The table gives calculated values of the elastic constant C11, density of states near the Fermi level and elastic constant C44 for 10 crystals that contain yttrium. The calculations were done in the unnamed code with r2SCAN.

| crystal | C11 (GPa) | DOS within 0.2 eV of the Fermi level (states/eV per atom) | C44 (GPa) |
|---|---|---|---|
| Li3Y (Fm-3m) | 15.47 | 1.1 | 1.37 |
| YTiSn (P4/nmm) | 119.13 | 1.0 | 43.36 |
| Y4Se3 (R-3m) | 123.97 | 0.6 | 47.31 |
| Y3MgN (Pm-3m) | 130.30 | 1.0 | 59.13 |
| Y3CuN (Pm-3m) | 130.32 | 1.3 | 38.26 |
| YGa3 (Cu3Au type) | 132.17 | 0.4 | 41.57 |
| YAu (CsCl type) | 134.20 | 0.5 | 34.80 |
| Y3CdN (Pm-3m) | 170.05 | 0.7 | 66.29 |
| YAs (rock salt) | 190.35 | 0.1 | 45.33 |
| YB6 (Pm-3m) | 480.70 | 0.1 | 41.58 |

Taking only the 3 crystals that contain nitrogen, the mean density of states near the Fermi level comes out as 1.0 states/eV per atom, compared with 0.5 states/eV per atom for the remaining ones. In most cases, a crystal with a higher density of states near the Fermi level has a lower elastic constant C11. Y3CuN departs from this tendency: its density of states near the Fermi level is higher than that of YTiSn (1.3 states/eV per atom against 1.0 states/eV per atom), yet its elastic constant C11 is higher (130.32 GPa against 119.13 GPa).